Crystals of space group Cmc2_1, with calculated minimum direct gaps

For 8 crystals of space group Cmc2_1, the minimum direct gaps given here were computed at the HSE06@PBE level using GPAW 26.7.0. All calculations start from structures relaxed with PBE+D3(BJ). The mean atomic mass is not a calculated result but follows directly from the chemical formula.

| crystal | mean atomic mass (u) | minimum direct gap (eV) |
|---|---|---|
| H2O | 6.0 | 7.56 |
| AlHO2 | 15.0 | 7.23 |
| AsH4F | 16.3 | 5.90 |
| SiP | 29.5 | 1.74 |
| BrF3 | 34.2 | 4.03 |
| SnO | 67.4 | 2.29 |
| In2Te5 | 123.9 | 1.28 |
| HfGeTe4 | 126.9 | 0.59 |

There is a general tendency for the mean atomic mass to decrease as the minimum direct gap increases, with some departures from it. A case that does not fit is the comparison of BrF3 (minimum direct gap 4.03 eV, mean atomic mass 34.2 u) with SiP (minimum direct gap 1.74 eV, mean atomic mass 29.5 u), where the larger minimum direct gap is accompanied by a higher mean atomic mass. The largest minimum direct gap in the table belongs to H2O (7.56 eV), and the smallest to HfGeTe4 (0.59 eV). The 3 crystals that contain hydrogen have a mean minimum direct gap of 6.90 eV, compared with 1.99 eV for the others.